This section reports the band gaps of 11 crystals of space group Pmn2_1. The values were calculated with GPAW, using LDA. These calculations start from structures relaxed with a different method, rev-vdW-DF2. The column of mean atomic mass is given for reference and follows from the formula alone.

```
crystal,band gap (eV),mean atomic mass (u)
WSnSe4,0.000,103.07
Re2TeS3,0.000,99.37
TaCrSe4,0.000,91.47
SnPbO2,1.403,89.48
GeSnPI,0.819,87.30
NbCrSe4,0.000,76.80
Ge2TeS,0.417,76.23
MgPbF4,4.321,51.25
WMoO6,1.161,46.97
MgSnF4,3.557,36.50
MgGeF4,4.000,28.82
```

When the crystals are compared in pairs, the one with the larger band gap usually has the lower mean atomic mass. A counterexample is SnPbO2, whose band gap (1.403 eV) is larger than that of Ge2TeS (0.417 eV) but whose mean atomic mass (89.48 u) is higher than the value for Ge2TeS (76.23 u).